This table covers distance to the site's neighbours, change in volume per atom and substitution energy for 11 gallium-doped crystals that contain nitrogen. The numbers come from calculations. They were run in Quantum ESPRESSO 7.5 with PBE.

| crystal | crystal structure | defect | mean distance to neighbours (Å) | change in volume (%) | substitution energy (eV) |
|---|---|---|---|---|---|
| Si3N4 | P6_3/m | Ga-doped, cell of 28 atoms | 1.888 | 2.4 | 3.49 |
| Ge2SiN4 | Cc | Ga-doped, cell of 28 atoms | 1.931 | 0.8 | 0.54 |
| Si2N2O | Cmc2_1 | Ga-doped, cell of 30 atoms | 1.886 | 2.5 | 4.10 |
| ZnSiN2 | R3m | Ga-doped, −1.6% biaxial strain in the (0001) plane, cell of 28 atoms | 1.852 | 0.6 | 1.00 |
| ScN | rock salt | Ga-doped, cell of 32 atoms | 2.244 | -0.7 | 4.35 |
| Si5GeN8 | I-4 | Ga-doped, cell of 28 atoms | 1.921 | 2.3 | 3.01 |
| Si2GeN4 | P1 | Ga-doped, cell of 28 atoms | 1.899 | 0.9 | 1.25 |
| Sc3TiN4 | Pm-3m | Ga-doped, cell of 32 atoms | 2.260 | 0.6 | 4.20 |
| Ti4Al2CN | P-3m1 | Ga-doped, cell of 32 atoms | 2.942 | -0.2 | -0.15 |
| SiGeN2O | Cm | Ga-doped, cell of 30 atoms | 1.890 | 3.3 | 3.99 |
| Al2PN | P3m1 | Ga-doped, cell of 36 atoms | 2.171 | 0.5 | 1.17 |

The top value of the distance to the site's neighbours belongs to Ga-doped Ti4Al2CN: 2.942 Å. The bottom value belongs to Ga-doped ZnSiN2: 1.852 Å. Compare the change in volume per atom with the distance to the site's neighbours. Crystals with a larger change in volume per atom mostly have a smaller distance to the site's neighbours. This is a tendency, not a rule.

Not every pair fits. Ga-doped Si5GeN8 has the larger change in volume per atom, 2.3 % compared with 0.6 % for Ga-doped ZnSiN2. Its distance to the site's neighbours, 1.921 Å, is larger than the 1.852 Å of Ga-doped ZnSiN2. Consider the crystals that contain silicon. There are 7 of them. On average their distance to the site's neighbours is 1.895 Å, against 2.404 Å for the others. The defects are neutral. Their energies refer to atoms exchanged with the pure elements.